Mean nearest-neighbour distance and density of states near the Fermi level of crystals with the Heusler structure

The values below are calculated, not measured. They give the mean nearest-neighbour distance and density of states near the Fermi level of 9 crystals with the Heusler structure, from PBEsol runs in GPAW. The mean atomic mass needs no calculation. The formula fixes it.

```
crystal	mean atomic mass (u)	mean nearest-neighbour distance (Å)	DOS within 0.2 eV of the Fermi level (states/eV per atom)
Lu2MgTa	138.8	3.068	2.05
LuInAg2	126.4	2.943	0.33
LuRu2Sn	124.0	2.797	1.16
LiPt2Ge	117.4	2.609	0.54
ZrCdAg2	104.8	2.878	0.37
CaCdPd2	91.3	2.877	0.45
LiAg2P	63.4	2.699	0.12
TiZn2Ni	59.3	2.561	0.51
ZrAlNi2	58.9	2.622	0.80
```

Crystals with a larger mean nearest-neighbour distance mostly have a higher mean atomic mass as well. There are exceptions. Among the departures from this tendency is ZrCdAg2. Its mean nearest-neighbour distance of 2.878 Å exceeds the 2.797 Å of LuRu2Sn, whereas its mean atomic mass (104.8 u) is lower than the 124.0 u found for LuRu2Sn.